# Distance to the site's neighbours, substitution energy and density of states near the Fermi level across aluminium-doped crystals that contain tin

For 14 aluminium-doped crystals that contain tin, the distance to the site's neighbours, substitution energy and density of states near the Fermi level were calculated with PBEsol. The calculations were run in the unnamed code, and the results are collected in the table below.

| crystal | crystal structure | defect | mean distance to neighbours (Å) | substitution energy (eV) | DOS within 0.4 eV of the Fermi level (states/eV per atom) |
|---|---|---|---|---|---|
| Rh2Sn | Pnma | Al-doped, cell of 24 atoms | 2.661 | -0.753 | 0.73 |
| In4Sn3Pb | I-42m | Al-doped, cell of 32 atoms | 2.959 | 0.361 | 0.55 |
| CoSn2 | I4/mcm | Al-doped, cell of 24 atoms | 3.074 | -0.257 | 0.55 |
| SiSn | Ama2 | Al-doped, cell of 32 atoms | 2.526 | -0.284 | 0.40 |
| AuSn | Cmcm | Al-doped, −1.5% biaxial strain in the (11-20) plane, cell of 32 atoms | 2.682 | -0.134 | 0.36 |
| CuSn | NiAs type | Al-doped, cell of 32 atoms | 2.605 | 0.076 | 0.29 |
| CdSnSb2 | R3m | Al-doped, cell of 28 atoms | 2.724 | -0.141 | 0.24 |
| GeSn5 | Cm | Al-doped, cell of 24 atoms | 2.669 | 0.334 | 0.17 |
| Si5Sn3 | P1 | Al-doped, cell of 32 atoms | 2.558 | -0.447 | 0.15 |
| Si2Ge3Sn5 | R3m | Al-doped, cell of 30 atoms | 2.622 | 0.073 | 0.13 |
| Si3Ge4Sn | Cm | Al-doped, cell of 32 atoms | 2.482 | 0.251 | 0.12 |
| Si5Sn | P-3m1 | Al-doped, cell of 36 atoms | 2.528 | 0.390 | 0.12 |
| Si3Sn | R-3m | Al-doped, cell of 32 atoms | 2.427 | -0.048 | 0.10 |
| Si3Ge2SnC2 | P3m1 | Al-doped, cell of 32 atoms | 2.278 | -1.336 | 0.09 |

The distance to the site's neighbours ranges from 2.278 Å for Al-doped Si3Ge2SnC2 to 3.074 Å for Al-doped CoSn2. Crystals with a larger distance to the site's neighbours tend to have a higher density of states near the Fermi level as well. The tendency does not hold for Al-doped GeSn5 and Al-doped SiSn: Al-doped GeSn5 has the larger distance to the site's neighbours, 2.669 Å against 2.526 Å, but a lower density of states near the Fermi level, 0.17 states/eV per atom against 0.40 states/eV per atom. The 7 crystals that contain silicon have a mean distance to the site's neighbours of 2.489 Å. For the others, the mean is 2.768 Å. Al-doped Rh2Sn and Al-doped GeSn5 have nearly the same distance to the site's neighbours, at 2.661 Å and 2.669 Å. Their densities of states near the Fermi level, however, differ clearly: 0.73 states/eV per atom and 0.17 states/eV per atom.

All defects are taken as neutral. The energies are given for atoms exchanged with the pure elements.